A table of electron affinity, band gap and ionisation energy for single layers

To get a feel for how such data can be read, we start from a table of 9 single layers. Their electron affinity, band gap and ionisation energy were calculated with PBEsol in Quantum ESPRESSO.

```
crystal    electron affinity (eV)  band gap (eV)  ionisation energy (eV)
MgTiO3                       1.67          3.536                     5.2
Sb2O3                        2.79          2.894                     5.7
AlIn2Se3                     4.03          1.927                     6.0
GaIn2Te3                     3.84          1.556                     5.4
CrCoCl6                      5.30          1.129                     6.4
In2Cd2O5                     6.81          0.903                     7.7
Sn4TeSeS2                    3.35          0.809                     4.2
BAs                          4.22          0.748                     5.0
Bi4Sb2S9                     5.31          0.642                     5.9
```

Reading down the column, we find that the band gap is largest for MgTiO3, at 3.536 eV, and smallest for Bi4Sb2S9, at 0.642 eV. The electron affinity and the band gap generally move in opposite directions here: where the electron affinity is larger, the band gap is usually smaller. An exception can be found in AlIn2Se3 and Sn4TeSeS2. With 4.03 eV, AlIn2Se3 has a larger electron affinity than Sn4TeSeS2 with 3.35 eV, yet its band gap (1.927 eV) is larger than the band gap of Sn4TeSeS2 (0.809 eV). Among the crystals listed, 3 contain oxygen. Their band gap averages 2.444 eV, compared with 1.135 eV for the others.